**Numerical results for crystals that contain oxygen: band gap on the k-point mesh and maximum atomic spin moment**

Calculations with r2SCAN in VASP gave the band gap on the k-point mesh and maximum atomic spin moment of 10 crystals that contain oxygen, which the table reports. The structures used here come from a prior relaxation with PBE+U. Zero stands for any gap under 0.1 eV. The mean atomic mass follows from the chemical formula and is not a result of the calculations.

```
crystal               mean atomic mass (u)  gap on the k-point mesh (eV)  max. spin moment of an atom (μB)
Li3Mn5Tl4O12 (C2/m)                     54                          0.00                               4.5
Sr4La2Mn6O13 (Fmmm)                     47                          0.00                               4.2
CdFe4O7 (C2/c)                          37                          2.05                               4.0
Rb3LiMnO4 (C2/c)                        42                          0.00                               3.4
RbCoSiO4 (Pnma)                         34                          0.60                               3.0
MnIn2O5 (Cmc2_1)                        46                          0.62                               3.0
Ca3CoO4F (I4/mcm)                       29                          0.82                               2.9
Na4FeNi2O6 (C2/m)                       28                          0.00                               2.7
Sr3CoPtO6 (Cc)                          56                          1.81                               2.6
Sr2Ca2V3O10 (I4/mmm)                    33                          0.00                               1.0
```

In this set, the maximum atomic spin moment does not follow the band gap on the k-point mesh in any clear way. For the 4 crystals that contain manganese, the mean band gap on the k-point mesh is 0.15 eV. The remaining entries average 0.88 eV.

The calculations say nothing about whether every crystal here can be made. Some have so far existed only on paper.